**Results for niobium vacancies: defect formation energy, density of states near the Fermi level, maximum shift of a host atom and outward shift of the neighbours**

For 16 niobium vacancies, the following table gives the defect formation energy, density of states near the Fermi level, maximum shift of a host atom and outward shift of the neighbours as calculated with r2SCAN in VASP.

| crystal | crystal structure | defect | defect formation energy (eV) | DOS within 0.4 eV of the Fermi level (states/eV per atom) | max. shift of a host atom (Å) | mean outward shift of neighbours (Å) |
|---|---|---|---|---|---|---|
| Nb6AlGa | Pm-3 | Nb vacancy, cell of 31 atoms | 2.08 | 1.057 | 0.233 | 0.01 |
| Nb3Pt | Pm-3n | Nb vacancy, cell of 31 atoms | 2.27 | 0.926 | 0.096 | -0.03 |
| NbMo | Cmm2 | Nb vacancy (site 1 of 3), cell of 23 atoms | 3.43 | 0.754 | 0.076 | -0.02 |
| Nb3Ir | Pm-3n | Nb vacancy, cell of 31 atoms | 2.65 | 0.711 | 0.157 | -0.03 |
| NbW4 | I4/mmm | Nb vacancy, cell of 24 atoms | 5.06 | 0.555 | 0.030 | -0.03 |
| NbMoC2 | P-3m1 | Nb vacancy, cell of 35 atoms | 4.54 | 0.553 | 0.169 | 0.11 |
| Nb3Ga2 | P4/mbm | Nb vacancy (4-fold site), cell of 29 atoms | 2.98 | 0.485 | 0.118 | -0.11 |
| NbAlRu2 | Heusler | Nb vacancy, cell of 31 atoms | 5.13 | 0.411 | 0.043 | -0.01 |
| Nb3CN2 | P-6m2 | Nb vacancy (next to 6 N), cell of 23 atoms | 4.16 | 0.350 | 0.125 | 0.11 |
| TaNbVC3 | P3m1 | Nb vacancy, cell of 23 atoms | 4.33 | 0.325 | 0.148 | 0.02 |
| TaNb3N4 | Pmm2 | Nb vacancy (site 3 of 3), cell of 31 atoms | 2.28 | 0.246 | 0.105 | 0.08 |
| TaNb3O8 | Cmmm | Nb vacancy (site 2 of 2), cell of 23 atoms | 0.94 | 0.215 | 0.301 | 0.15 |
| TaNb2VO8 | Cmm2 | Nb vacancy (site 2 of 2), cell of 23 atoms | 4.18 | 0.201 | 0.400 | 0.21 |
| Ta2NbN3 | Amm2 | Nb vacancy, cell of 29 atoms | 3.80 | 0.182 | 0.137 | 0.11 |
| NbN | WC type | Nb vacancy, cell of 35 atoms | 3.77 | 0.178 | 0.164 | 0.11 |
| TiNbB4 | P6/mmm | Nb vacancy, cell of 23 atoms | 3.03 | 0.166 | 0.040 | -0.04 |

Crystals with a larger outward shift of the neighbours tend to have a larger maximum shift of a host atom as well, though the relation is not strict. The tendency does not hold for the Nb vacancy in TaNb3N4 and the Nb vacancy in Nb3Ir. With 0.08 Å against -0.03 Å, the Nb vacancy in TaNb3N4 has the larger outward shift of the neighbours, yet its maximum shift of a host atom is smaller: 0.105 Å against 0.157 Å. Likewise, the Nb vacancy in Nb3CN2 has a larger outward shift of the neighbours than the Nb vacancy in Nb6AlGa (0.11 Å versus 0.01 Å) and still has a maximum shift of a host atom that is smaller, with 0.125 Å against 0.233 Å. For the crystals that contain tantalum, 5 in number, the mean maximum shift of a host atom is 0.218 Å, while the remaining crystals average 0.114 Å.